The outward shift of the neighbours and maximum shift of a host atom given here for 17 point defects in crystals that contain platinum were obtained by calculation, with MACE-MPA-0 as the method and MACE 0.3.16 as the code.

| crystal | crystal structure | defect | mean outward shift of neighbours (Å) | max. shift of a host atom (Å) |
|---|---|---|---|---|
| MnPtSb | half-Heusler | Sb-on-Pt antisite, cell of 24 atoms | 0.2 | 0.228 |
| Ni6Pt2Si3Ge | Pm | Ni vacancy (site 1 of 6), cell of 23 atoms | 0.0 | 0.118 |
| PdPtTe2Se2 | Pm | Pt-on-Se antisite (next to 1 Pd and 2 Pt), cell of 24 atoms | -0.1 | 0.310 |
| Be12Pt | I4/mmm | Be vacancy (site 1 of 3), cell of 51 atoms | 0.0 | 0.252 |
| MgNbPt2 | P4/mmm | Nb vacancy, cell of 31 atoms | 0.0 | 0.118 |
| ZrTiPt2Si4 | Pm | Si vacancy (site 1 of 4), cell of 31 atoms | 0.0 | 0.246 |
| AlPt | P2_13 | Pt vacancy, cell of 31 atoms | 0.0 | 0.099 |
| NiPtTe2 | P-3m1 | Te-on-Pt antisite, cell of 36 atoms | 0.1 | 0.184 |
| Fe6PdPt | P4/mmm | Fe vacancy (next to 8 Fe and 4 Pd), cell of 31 atoms | 0.0 | 0.055 |
| Ti2Ga2PtRh | P-6m2 | Ti vacancy, cell of 35 atoms | 0.0 | 0.343 |
| PtSe2 | – | Pt-on-Se antisite, sheet, cell of 36 atoms | 0.0 | 0.040 |
| PtRu2 | R32 | Ru-on-Pt antisite, cell of 24 atoms | 0.0 | 0.032 |
| Pt2SiGe | P4mm | Ge-on-Pt antisite (next to 4 Ge and 2 Si), cell of 32 atoms | 0.1 | 0.108 |
| NiPtSi2 | P4mm | Si vacancy (next to 2 Ni, 4 Pt and 4 Si), cell of 31 atoms | 0.0 | 0.155 |
| PtBi2 | P31m | Bi vacancy (site 1 of 3), cell of 26 atoms | -0.1 | 0.119 |
| CoNiPtSi3 | R3m | Si vacancy (next to 1 Co, 3 Ni, 3 Pt and 3 Si), cell of 23 atoms | 0.0 | 0.212 |
| Ni3PtSi4 | Pm | Si-on-Ni antisite (site 3 of 3), cell of 32 atoms | 0.0 | 0.165 |

No clear connection between the outward shift of the neighbours and the maximum shift of a host atom can be seen in these results.